### Crystals that contain zirconium: density and volume per atom

Calculations with PBEsol+D3(BJ)+ATM, run in GPAW 26.7.0, supplied the density and volume per atom of the 6 crystals that contain zirconium collected in the table below. One column stands apart: the mean atomic mass is read off the formula, not obtained from the calculations.

| crystal | structure | mean atomic mass (u) | density (g/cm³) | volume per atom (Å³) |
|---|---|---|---|---|
| ZrTiN2 | P4/mmm | 42 | 6.638 | 10.45 |
| ZrC | rock salt | 52 | 6.890 | 12.44 |
| ZrC | NiAs type | 52 | 6.890 | 12.44 |
| PbZrO3 | cubic perovskite | 69 | 8.271 | 13.91 |
| ZrS | rock salt | 62 | 6.129 | 16.70 |
| Zr2AlSi | Amm2 | 59 | 5.539 | 17.80 |

As a rule, crystals with a larger volume per atom here also have a higher mean atomic mass, though the pattern is not without exceptions. The trend does not always hold. Zr2AlSi has a larger volume per atom than PbZrO3 (17.80 Å³ against 13.91 Å³), yet its mean atomic mass is lower: 59 u compared with 69 u. The largest volume per atom in the table belongs to Zr2AlSi, at 17.80 Å³, while ZrTiN2 sits at the other end with 10.45 Å³.